## Computed electronic permittivity, shear modulus and density of crystals of space group Immm that contain oxygen

Calculated values of electronic permittivity, shear modulus and density follow for 6 crystals of space group Immm that contain oxygen. Method: PBE. Program: VASP 6.6.1.

```
crystal    electronic relative permittivity  shear modulus (GPa)  density (g/cm³)
Si3SnO8                                3.75                141.9            4.992
Si2GeSnO8                              4.06                133.1            5.431
ZrSi2SnO8                              4.38                118.3            5.246
Hf2SiGeO8                              4.52                112.9            7.508
ZrHf3O8                                4.76                101.0            8.167
Hf2GeSnO8                              4.62                 98.0            7.825
```

Crystals with a higher electronic permittivity mostly have a higher density as well. ZrSi2SnO8 and Si2GeSnO8 do not fit. With 4.38 against 4.06, ZrSi2SnO8 has the higher electronic permittivity. Its density, 5.246 g/cm³, is nonetheless lower than that of Si2GeSnO8, 5.431 g/cm³. For crystals that contain hafnium (3 of them), the average density is 7.833 g/cm³. For the others it is 5.223 g/cm³. The density ranges from 4.992 g/cm³ for Si3SnO8 to 8.167 g/cm³ for ZrHf3O8.